Calculated values of distance to the site's neighbours and substitution energy for 10 point defects in crystals that contain cobalt follow. All runs used PBE in VASP.

| crystal | crystal structure | defect | mean distance to neighbours (Å) | substitution energy (eV) |
|---|---|---|---|---|
| Ga2CoO4 | spinel | Al-doped, cell of 28 atoms | 1.8399 | -3.591 |
| V3Co | Pm-3n | Ni-doped, cell of 32 atoms | 2.6132 | 0.165 |
| MnCoSb | half-Heusler | Cu-doped, cell of 24 atoms | 2.5861 | 0.391 |
| Al6Co5Ru | P4/mmm | Fe-doped, cell of 24 atoms | 2.4732 | 0.479 |
| CoSi2 | fluorite | Pd-doped, cell of 24 atoms | 2.4664 | 0.737 |
| Co3RhSi4 | R3 | Ge-doped, cell of 32 atoms | 2.6365 | 0.845 |
| CoSi | P2_13 | Ge-doped, cell of 32 atoms | 2.5781 | 0.993 |
| AlCo | P4/mmm | Fe-doped, −0.5% biaxial strain in the (001) plane, cell of 32 atoms | 2.4538 | 1.375 |
| Co4Si3Ge | R3 | In-doped, cell of 32 atoms | 2.6654 | 1.577 |
| CoNiO2 | R-3m | Cl-doped, cell of 28 atoms | 2.3526 | 2.339 |

The substitution energy ranges from -3.591 eV for Al-doped Ga2CoO4 to 2.339 eV for Cl-doped CoNiO2. Across these entries, substitution energy and distance to the site's neighbours vary without a clear connection.

Each defect is neutral, and its energy assumes that atoms are exchanged with the pure elements.